# Band gap and electron affinity in a set of sheets that contain indium

For 7 sheets that contain indium, the band gap and electron affinity given below were calculated with PBE using CP2K. All structures were taken after a relaxation with PBEsol.

```
crystal      band gap (eV)  electron affinity (eV)
Ga2InSe3             1.812                     3.8
GaIn2Se3             1.805                     3.9
GaIn5Se6             1.684                     4.0
InSe                 1.595                     4.1
InCl3                3.985                     4.2
Ga2In4TeSe5          1.185                     4.3
Li3Ga2InS6           2.475                     4.5
```

Sorting the crystals by electron affinity gives no clear pattern in their band gap. Among these crystals, Ga2InSe3 has the smallest electron affinity, 3.8 eV, while that of Li3Ga2InS6 is largest, 4.5 eV.